## Band gap and effective hole mass of crystals of space group P3m1 that contain selenium

For 10 crystals of space group P3m1 that contain selenium, the table gives the band gap and effective hole mass as calculated with rev-vdW-DF2 in VASP. Mean atomic masses come straight from the formula, not from the calculations.

| crystal | band gap (eV) | mean atomic mass (u) | hole mass (mₑ) |
|---|---|---|---|
| Al2TeSe | 1.0 | 65 | 0.3 |
| Ga7InSe7S | 0.6 | 74 | 0.2 |
| Ga5In3Se6S2 | 0.6 | 77 | 0.2 |
| Ga3InSe4 | 0.4 | 80 | 0.1 |
| Ge3Te2Se | 0.6 | 92 | 0.2 |
| W3MoSe7S | 0.8 | 103 | 1.0 |
| W3MoTeSe7 | 0.7 | 111 | 1.4 |
| W2Te3Se | 0.7 | 138 | 1.3 |
| HgPbSe2 | 0.4 | 141 | 0.6 |
| W4Te7Se | 0.6 | 142 | 1.4 |

The 4 crystals that contain tungsten have a mean effective hole mass of 1.3 mₑ. For the others, the mean is 0.3 mₑ. On the whole, the mean atomic mass is higher where the effective hole mass is larger. Against this tendency, Al2TeSe has a larger effective hole mass than Ga3InSe4 (0.3 mₑ against 0.1 mₑ) and still a lower mean atomic mass (65 u against 80 u).